Table of maximum atomic spin moments for crystals of four elements

Ran 14 crystals of four elements in VASP 6.6.1 with r2SCAN. The table lists the resulting maximum atomic spin moments. Crystal structures: relaxed with PBE+U first. The values here were calculated on those. Mean atomic mass was taken from the chemical formula. No calculation involved.

```
crystal       structure  max. spin moment of an atom (μB)  mean atomic mass (u)
Na4GaFeO5          Cmcm                               4.0                 27.05
Nb4Fe3O12F2        R-3m                               3.7                 36.63
Sr4Y2Fe2O9         Fmmm                               3.5                 46.12
CaMn2SnO6          Amm2                               3.5                 36.47
Mn4Co3AgO12         R-3                               3.4                 34.82
K2Co2P2O9           P-1                               2.9                 26.80
Cr2Ge4Pb3O14         P1                               2.8                 53.92
CoNiCuF6         P4_2nm                               2.8                 32.80
CsZn3CoF9         P-6c2                               2.8                 39.93
Li4Ti3Cr2O12        P-1                               2.1                 22.25
VInSi2O6           C2/c                               1.9                 31.79
Ca4Ni6SO16         Fmm2                               1.9                 29.65
SrVB3O7            Cmme                               1.9                 23.58
Sr2NiSn2O7      P-42_1m                               1.6                 48.61
```

The maximum atomic spin moment of Na4GaFeO5 is the largest here, 4.0 μB. That of Sr2NiSn2O7 is the smallest, 1.6 μB. Sorting by mean atomic mass says little about maximum atomic spin moment here. Mean atomic mass is almost equal for Na4GaFeO5 and K2Co2P2O9, at 27.05 u and 26.80 u. But maximum atomic spin moment is 4.0 μB for Na4GaFeO5 and 2.9 μB for K2Co2P2O9. 3 crystals contain iron. Their mean maximum atomic spin moment is 3.7 μB. The others average 2.5 μB.

Some of these crystals exist only on paper. Whether all of them can be made is not shown by these calculations.